We calculated the band gap, electron affinity and ionisation energy of 14 films that contain phosphorus with TPSS. The calculations were run in VASP, and the results are collected in the table below. The crystal structures were relaxed beforehand with PBEsol, a different method from the one used for the values here.

```
crystal	crystal structure	film	band gap (eV)	electron affinity (eV)	ionisation energy (eV)
GaIn4Sb2P3(11-20)	R3m	6.4 Å	0.4	4.52	4.935
Ga3In2As4P(100)	I-4m2	4.1 Å	1.3	3.74	5.063
AlGa2SbP2(11-20)	–	8 Å, Sb at the surface	0.9	4.09	5.029
In3As2P(110)	C222_1	17.1 Å	1.0	3.90	4.859
AlGa2In2P5(010)	Imm2	7.9 Å	1.2	4.10	5.277
Al3Ga2As3P2(100)	Imm2	4.0 Å	1.9	3.56	5.454
GaAlP2(11-20)	P3m1	3.8 Å	2.2	3.72	5.917
AlPO4(100)	I-4	10.1 Å	4.3	4.16	8.439
Al5As2P3(11-20)	R3m	7.9 Å	1.3	4.34	5.646
Al2PN(11-20)	R3m	6.9 Å	1.5	3.75	5.294
Al2Ga4BiSbP4(11-20)	–	8 Å, Bi at the surface	0.9	3.90	4.787
Al3AsP2(010)	Imm2	17.6 Å	1.0	4.53	5.554
BP(10-10)	wurtzite	5.5 Å	1.0	4.45	5.410
Al2Ga4SbAsP4(11-20)	–	8 Å, As at the surface	1.0	4.15	5.175
```

The band gap ranges from 0.4 eV for GaIn4Sb2P3(11-20) to 4.3 eV for AlPO4(100). The ionisation energy and the band gap tend to go together here. Where the ionisation energy is higher, the band gap is mostly larger as well. Compare Al3AsP2(010) with Ga3In2As4P(100): the ionisation energy of Al3AsP2(010) is higher (5.554 eV against 5.063 eV), while its band gap is smaller (1.0 eV against 1.3 eV). This runs against the tendency. For the 4 crystals that contain antimony, the mean band gap comes to 0.8 eV. The remaining crystals give a mean of 1.7 eV.